**Band gaps computed for crystals of space group R-3m**

Calculated values of band gaps for 7 crystals of space group R-3m follow. Method: PBEsol, program: FLEUR MaX-R8.1. Unlike the other columns, mean atomic mass follows directly from the formula.

| crystal | mean atomic mass (u) | band gap (eV) |
|---|---|---|
| Si5GeN8 | 23.22 | 2.37 |
| MgZr4O8 | 39.78 | 0.00 |
| KLaTe2 | 108.30 | 1.54 |
| B | 10.81 | 1.32 |
| AgBiSe2 | 118.70 | 0.89 |
| Cd2SeO | 79.95 | 0.00 |
| MnCo3 | 57.93 | 0.00 |

Sorting by band gap gives no recognizable pattern in mean atomic mass.